Listed here are 9 carbon-doped crystals and their change in volume per atom and distance to the site's neighbours, each value calculated by UPET with PET-OMat-S+D3(BJ).

| crystal | crystal structure | defect | change in volume (%) | mean distance to neighbours (Å) |
|---|---|---|---|---|
| Hf2Si2SeS | P4mm | C-doped, cell of 24 atoms | −1.37 | 2.347 |
| YSc3InN5 | I4mm | C-doped, cell of 50 atoms | 0.51 | 2.346 |
| ScN | rock salt | C-doped, cell of 32 atoms | 0.60 | 2.254 |
| Sc4AlN5 | R-3m | C-doped, cell of 40 atoms | 0.63 | 2.231 |
| Al2GaIn3N6 | Cm | C-doped, cell of 48 atoms | 0.59 | 2.051 |
| Al5GaN6 | P31m | C-doped, cell of 36 atoms | 1.24 | 1.915 |
| AlN | zinc blende | C-doped, cell of 54 atoms | 0.85 | 1.905 |
| SiGe3N4O2 | P1 | C-doped, cell of 30 atoms | 0.97 | 1.840 |
| Si3N4 | P6_3/m | C-doped, cell of 28 atoms | 1.30 | 1.801 |

Distance to the site's neighbours spans from 1.801 Å for C-doped Si3N4 to 2.347 Å for C-doped Hf2Si2SeS. On the whole, distance to the site's neighbours runs against change in volume per atom: the larger the change in volume per atom, the smaller the distance to the site's neighbours, with exceptions.

Compare C-doped ScN and C-doped Al2GaIn3N6. C-doped ScN has a larger change in volume per atom (0.60 % vs 0.59 %), but its distance to the site's neighbours is larger: 2.254 Å vs 2.051 Å. For the 3 crystals that contain scandium, mean distance to the site's neighbours is 2.277 Å. For all others it is 1.977 Å.